# Computed density of states near the Fermi level and change in volume per atom for point defects in crystals that contain carbon

Using PBE as implemented in the unnamed code, we obtain the density of states near the Fermi level and change in volume per atom of 10 point defects in crystals that contain carbon, shown in the table.

| crystal | crystal structure | defect | DOS within 0.4 eV of the Fermi level (states/eV per atom) | change in volume (%) |
|---|---|---|---|---|
| Zr8CN7 | C2/m | S-doped, cell of 32 atoms | 0.31 | 2.93 |
| Si4Ge2SnC3 | R3m | P-doped, cell of 40 atoms | 0.15 | −1.12 |
| Si5Ge3SnC3 | Cm | 16.7% P | 0.18 | −0.76 |
| TaNb3C3 | R3m | Zr-doped, cell of 28 atoms | 0.41 | 1.05 |
| Si5C | C2/m | 2.5% B | 0.10 | −1.84 |
| HfMoC2 | P-3m1 | Na-doped, cell of 36 atoms | 0.39 | −0.41 |
| ZrHfCN | R3m | Mo-doped, cell of 28 atoms | 0.23 | −1.06 |
| SiGe6C | P3m1 | Mn-doped, cell of 32 atoms | 0.16 | 0.08 |
| Zr3CN | R3c | F-doped, cell of 30 atoms | 0.57 | 0.36 |
| HfTa2C3 | Immm | Nb-doped, cell of 30 atoms | 0.28 | 0.07 |

The data show a broad trend in which the density of states near the Fermi level is higher where the change in volume per atom is larger. The tendency does not hold for S-doped Zr8CN7 and F-doped Zr3CN. With a change in volume per atom of 2.93 %, S-doped Zr8CN7 exceeds F-doped Zr3CN (0.36 %) in this respect, but its density of states near the Fermi level of 0.31 states/eV per atom is lower than that of F-doped Zr3CN, which is 0.57 states/eV per atom.

Another exception involves Mn-doped SiGe6C and Na-doped HfMoC2. The change in volume per atom of Mn-doped SiGe6C is larger, at 0.08 % compared with −0.41 %, but its density of states near the Fermi level of 0.16 states/eV per atom is lower than the 0.39 states/eV per atom of Na-doped HfMoC2. The mean density of states near the Fermi level is 0.15 states/eV per atom among the 4 crystals that contain silicon and 0.36 states/eV per atom among the others. The highest density of states near the Fermi level belongs to F-doped Zr3CN, with 0.57 states/eV per atom. At the other end, the density of states near the Fermi level of Si5C with 2.5% B is lowest, with 0.10 states/eV per atom.